Listed here are 9 crystals of space group Cm together with their band gap and density, each value having been calculated at the r2SCAN level in the unnamed plane-wave code.

```
crystal      band gap (eV)  density (g/cm³)
Al3InAs3P              1.8            3.992
Sc2NbSbO8              3.8            4.371
Ga4Te2SeS3             2.4            4.391
Nb2O5                  3.0            4.915
Ga4BiSbAsP             0.0            5.762
Sc2GaIn2N5             2.1            6.624
Zr2Ti3MoN6             0.0            6.681
ZnHg3Te2Se2            0.0            7.334
CaCuAuSn2              0.0            7.807
```

The density is highest for CaCuAuSn2, with 7.807 g/cm³, and lowest for Al3InAs3P, with 3.992 g/cm³. A higher density is usually accompanied by a smaller band gap in this table. Not every pair follows the trend. Nb2O5, whose density is higher than that of Al3InAs3P (4.915 g/cm³ versus 3.992 g/cm³), has a band gap of 3.0 eV, which is larger than the 1.8 eV found for Al3InAs3P. With densities of 6.624 g/cm³ and 6.681 g/cm³, Sc2GaIn2N5 and Zr2Ti3MoN6 are almost alike in this respect, whereas their band gaps, 2.1 eV and 0.0 eV, are clearly apart.